For 14 crystals of space group Imm2, the table gives the bulk modulus and shear modulus as PET-OMAD-S calculations in UPET yield them.

<table>
<tr><th>crystal</th><th>bulk modulus (GPa)</th><th>shear modulus (GPa)</th></tr>
<tr><td>MgCd4Se4S</td><td>51.48</td><td>15.1</td></tr>
<tr><td>Si2GeSn3</td><td>54.60</td><td>25.3</td></tr>
<tr><td>AlGaInP3</td><td>74.55</td><td>36.4</td></tr>
<tr><td>TiWAsP</td><td>178.71</td><td>103.7</td></tr>
<tr><td>TaWMo2Si4Ge4</td><td>182.87</td><td>136.6</td></tr>
<tr><td>Si4Ge2SnC3</td><td>123.89</td><td>70.9</td></tr>
<tr><td>Al2BP3</td><td>100.08</td><td>56.8</td></tr>
<tr><td>ZrHfV2Re2</td><td>181.50</td><td>45.0</td></tr>
<tr><td>Hg5TeSe4</td><td>46.44</td><td>13.2</td></tr>
<tr><td>HfTaNbC3</td><td>272.41</td><td>156.8</td></tr>
<tr><td>HfTaMoC3</td><td>284.98</td><td>131.5</td></tr>
<tr><td>Ti2WCN2</td><td>281.54</td><td>162.0</td></tr>
<tr><td>Al5P4N</td><td>93.62</td><td>49.4</td></tr>
<tr><td>LiIn2BiSeS</td><td>32.88</td><td>11.4</td></tr>
</table>

At the top of the range in bulk modulus stands HfTaMoC3 with 284.98 GPa. At the bottom stands LiIn2BiSeS with 32.88 GPa. The shear modulus and the bulk modulus mostly rise together in this table. Si4Ge2SnC3 and ZrHfV2Re2 run against this trend: Si4Ge2SnC3 has the higher shear modulus (70.9 GPa against 45.0 GPa), yet its bulk modulus is lower, 123.89 GPa against 181.50 GPa.